A table of point defects in crystals that contain oxygen: gap between filled and empty levels and defect formation energy

What follows is a set of 11 point defects in crystals that contain oxygen, with the gap between filled and empty levels and defect formation energy of each worked out by calculation with PBE in Quantum ESPRESSO 7.5.

```
crystal,crystal structure,defect,gap between filled and empty levels (eV),defect formation energy (eV)
ZrHfTi2O8,Pm,"Zr-on-Ti antisite (site 1 of 2), cell of 24 atoms",3.54,-0.624
NaLiTa2O6,R3,"Li-on-Na antisite, cell of 40 atoms",3.42,-0.260
LiCuO,C2/m,"O vacancy (next to 3 Cu and 1 Li), cell of 23 atoms",1.47,3.147
AlGaCu2O4,P-3m1,"Ga-on-Al antisite, cell of 32 atoms",1.14,2.942
VBi2AsO8,I-4,"H interstitial, cell of 25 atoms",0.28,0.594
Mg4MnO5,R-3m,"Mg vacancy (site 1 of 2), cell of 39 atoms",0.12,3.417
YTaO4,P2/c,"Ta vacancy, cell of 23 atoms",0.04,17.035
LiAlW2O8,P2,"W interstitial, cell of 25 atoms",0.00,3.039
LiO,P6_3/mmc,"Li vacancy (site 2 of 2), cell of 31 atoms",0.00,0.445
HfTiO4,P-42_1m,"Li interstitial, cell of 25 atoms",0.00,-1.057
AlInO3,R32,"In vacancy, cell of 39 atoms",0.00,6.814
```

There is no obvious pattern linking the gap between filled and empty levels to the defect formation energy in this set.

Each defect carries no charge, and its energy assumes that atoms are exchanged with the pure elements.